# Computed values: maximum gap near the Fermi level and maximum atomic spin moment of point defects in crystals that contain gallium

Below are 8 point defects in crystals that contain gallium. For each, the maximum gap near the Fermi level and maximum atomic spin moment were calculated. The calculations used PBEsol+D3(BJ) in GPAW 26.7.0. The crystal structures were relaxed beforehand with r2SCAN.

| crystal | crystal structure | defect | max. gap near the Fermi level (eV) | max. spin moment of an atom (μB) |
|---|---|---|---|---|
| Ga2TeS2 | I4_1md | As-doped, cell of 30 atoms | 1.28 | 0.296 |
| Ga3InO6 | Cm | P-doped, cell of 30 atoms | 0.59 | 0.283 |
| Al3GaO6 | R3 | 8.33% Sn | 3.27 | 0.250 |
| ZnAlGaS4 | I-4 | Bi-doped, cell of 35 atoms | 1.75 | 0.211 |
| GaN | wurtzite | Te-doped, cell of 36 atoms | 0.89 | 0.190 |
| GaP | zinc blende | Se-doped, cell of 32 atoms | 0.48 | 0.173 |
| Ga2Ag2Te3S | C2 | Sb-doped, cell of 32 atoms | 0.21 | 0.166 |
| AlGa2InO6 | R3 | Cd-doped, cell of 40 atoms | 2.04 | 0.099 |

Al3GaO6 with 8.33% Sn has the largest maximum gap near the Fermi level in the table, at 3.27 eV. Sb-doped Ga2Ag2Te3S has the smallest, at 0.21 eV. No clear trend links the maximum atomic spin moment to the maximum gap near the Fermi level in these crystals. Averaged over the 3 crystals that contain aluminium, the maximum gap near the Fermi level is 2.35 eV. Averaged over the others, it is 0.69 eV.